**Films with (001) faces that contain oxygen: calculated band gap, mean nearest-neighbour distance and electron affinity**

Using Quantum ESPRESSO 7.5 at the PBEsol level, we have calculated the band gap, mean nearest-neighbour distance and electron affinity of 8 films with (001) faces that contain oxygen. The results are collected in the table below.

| crystal | crystal structure | film | band gap (eV) | mean nearest-neighbour distance (Å) | electron affinity (eV) |
|---|---|---|---|---|---|
| La2CdSnO6(001) | P2_1/c | 12.0 Å | 1.68 | 2.132 | 3.62 |
| LiGaO2(001) | I4_1/amd | 6.4 Å | 1.31 | 1.979 | 4.35 |
| NiWO4(001) | P2/c | 9.8 Å | 0.41 | 1.845 | 5.95 |
| NaBrO3(001) | P2_13 | 13.3 Å | 4.33 | 1.823 | 2.50 |
| GeO2(001) | P4_12_12 | 10.8 Å | 2.14 | 1.728 | 5.92 |
| ZrTiO4(001) | C2/m | 14.5 Å | 2.91 | 1.932 | 3.99 |
| SrZnO2(001) | Pnma | 5.6 Å | 2.30 | 2.004 | 3.20 |
| AgReO4(001) | I4_1/a | 8.5 Å | 1.94 | 1.859 | 5.18 |

A larger band gap is, for the most part, accompanied by a smaller electron affinity. One exception is GeO2(001) relative to La2CdSnO6(001). The band gap is 2.14 eV for GeO2(001) and 1.68 eV for La2CdSnO6(001), but the electron affinity of GeO2(001), 5.92 eV, is larger than the 3.62 eV of La2CdSnO6(001).